The table below collects the density and volume per atom for 17 crystals that contain sulfur, computed with PET-OMat-S in UPET. One column doesn't come from the calculations at all. The mean atomic mass follows directly from each formula.

| crystal | structure | mean atomic mass (u) | density (g/cm³) | volume per atom (Å³) |
|---|---|---|---|---|
| Cr3S4 | C2/m | 40.60 | 4.091 | 16.483 |
| Li4SeS | P4/mmm | 23.13 | 2.303 | 16.677 |
| NaBS2 | R3m | 24.48 | 2.252 | 18.046 |
| Ca2Zr2S3O3 | Fmm2 | 40.68 | 3.699 | 18.261 |
| FeSb2S4 | Pnma | 61.09 | 4.970 | 20.412 |
| TiZnCu2Se2S2 | Ama2 | 57.80 | 4.607 | 20.835 |
| Zn5Se2S3 | R3m | 58.10 | 4.479 | 21.540 |
| LiPS3 | C2/m | 26.82 | 2.041 | 21.821 |
| Zn3Se2S | P3m1 | 64.36 | 4.756 | 22.472 |
| TlBS3 | P2_1/c | 62.27 | 4.461 | 23.180 |
| Mg3SeS2 | I-4m2 | 36.00 | 2.457 | 24.334 |
| Cd4HgS5 | I-4m2 | 81.05 | 5.116 | 26.310 |
| SnPb2SeS2 | I4mm | 112.70 | 6.740 | 27.766 |
| Cd4TeSeS2 | R3m | 90.04 | 5.073 | 29.472 |
| Eu2TeS | P4/mmm | 115.90 | 6.267 | 30.709 |
| In8Ge2Sb4SeS | Amm2 | 103.87 | 5.172 | 33.348 |
| Sr4Te3S | Pm-3m | 95.67 | 4.448 | 35.717 |

There's a trend here: go to a larger volume per atom and the mean atomic mass tends to be higher too. One exception is Mg3SeS2 against FeSb2S4: Mg3SeS2 has the larger volume per atom (24.334 Å³ against 20.412 Å³), yet its mean atomic mass is lower, 36.00 u against 61.09 u. Next, LiPS3 and Ca2Zr2S3O3 give us one more exception. Even though LiPS3 has the larger volume per atom (21.821 Å³, compared with 18.261 Å³ for Ca2Zr2S3O3), the mean atomic mass of LiPS3 is lower, at 26.82 u against 40.68 u. Here's one grouping: 3 crystals that contain tellurium, with a mean volume per atom of 31.966 Å³, and the others, with a mean of 22.249 Å³.